Results for crystals of four elements: band gaps

The table lists band gaps for 8 crystals of four elements, calculated with G0W0@PBE in VASP. The geometries were taken from a previous relaxation with r2SCAN. Unlike the other columns, the mean atomic mass does not come from the calculations but from the formula.

| crystal | mean atomic mass (u) | band gap (eV) |
|---|---|---|
| AlGa2InSb4 (Pmm2) | 96.0 | 0.703 |
| Sr2ZrHfO6 (P4/mmm) | 54.1 | 5.003 |
| Y2ScIn3N6 (C2) | 54.3 | 1.829 |
| ZrTiSn2S8 (C2/m) | 52.7 | 0.799 |
| YSc4InN6 (C2/m) | 39.0 | 1.726 |
| YGaIn2N4 (Pm) | 55.5 | 1.157 |
| BaCaTi2O6 (P4/mmm) | 36.9 | 3.213 |
| ScAl2GaO6 (P-3m1) | 26.5 | 5.474 |

Crystals with a higher mean atomic mass tend to have a smaller band gap. Sr2ZrHfO6 and YSc4InN6 do not follow this tendency. Sr2ZrHfO6 has the higher mean atomic mass (54.1 u against 39.0 u), but its band gap is larger (5.003 eV against 1.726 eV). The mean band gap is 4.563 eV among the 3 crystals that contain oxygen and 1.243 eV among the rest. Sr2ZrHfO6 and Y2ScIn3N6 are nearly matched in mean atomic mass, at 54.1 u and 54.3 u. Their band gap values, 5.003 eV and 1.829 eV, are not. Of all entries, ScAl2GaO6 shows the largest band gap (5.474 eV) and AlGa2InSb4 the smallest (0.703 eV).